Here is a table of 8 crystals of space group I4/mmm that contain platinum with their formation energy, elastic constant C44, shear modulus and elastic constant C12, all calculated with SevenNet-l3i5 in SevenNet.

| crystal | formation energy (eV/atom) | C44 (GPa) | shear modulus (GPa) | C12 (GPa) |
|---|---|---|---|---|
| Pt2BC2 | 0.9494 | 0.7 | 34 | 219.1 |
| PtRhRu2 | 0.0429 | 118.5 | 90 | 254.7 |
| PtRhIr2 | 0.0075 | 127.7 | 97 | 264.6 |
| NbPt8 | -0.3894 | 65.1 | 53 | 177.4 |
| Co2Pt3Si10 | -0.4853 | 26.2 | 23 | 102.4 |
| Al2Co2Pt | -0.6433 | 78.4 | 59 | 155.4 |
| Al4CoNi2Pt | -0.7153 | 75.7 | 35 | 155.8 |
| Al10CuPt4 | -0.7774 | 21.4 | 16 | 92.2 |

The shear modulus and the elastic constant C44 broadly move together here. A higher shear modulus usually means a higher elastic constant C44, though not in every case. The trend does not hold everywhere. Pt2BC2 has a higher shear modulus than Co2Pt3Si10 (34 GPa vs. 23 GPa), and still its elastic constant C44 (0.7 GPa) is lower than that of Co2Pt3Si10 (26.2 GPa). At the top end of the elastic constant C44 column sits PtRhIr2 with 127.7 GPa. At the bottom end sits Pt2BC2 with 0.7 GPa.